A table of density and volume per atom for crystals of space group P-3m1

We calculated the density and volume per atom of 10 crystals of space group P-3m1 with SevenNet-0+D3(BJ), using SevenNet 0.13.0, and list them in the table.

| crystal | density (g/cm³) | volume per atom (Å³) |
|---|---|---|
| Mg2H2O3 | 2.7 | 8.6 |
| Mg4ZnSnO6 | 5.0 | 10.4 |
| Hf2SnO6 | 9.6 | 11.0 |
| AlInCu2O4 | 5.8 | 11.8 |
| BaNa2MgP2O8 | 3.8 | 12.3 |
| GaInCu2O4 | 6.2 | 12.5 |
| ScIn3O6 | 6.0 | 13.4 |
| BaSr2MgSn2O8 | 5.4 | 15.5 |
| WMoS4 | 6.6 | 17.2 |
| Mg3Sb2 | 4.2 | 25.3 |

The density does not follow the volume per atom in any clear way here. The density of a crystal is its mean atomic mass divided by its volume per atom. With the mass in u and the volume in Å³, multiplying this ratio by 1.6605 gives the density in g/cm³. The volume per atom ranges from 8.6 Å³ for Mg2H2O3 up to 25.3 Å³ for Mg3Sb2.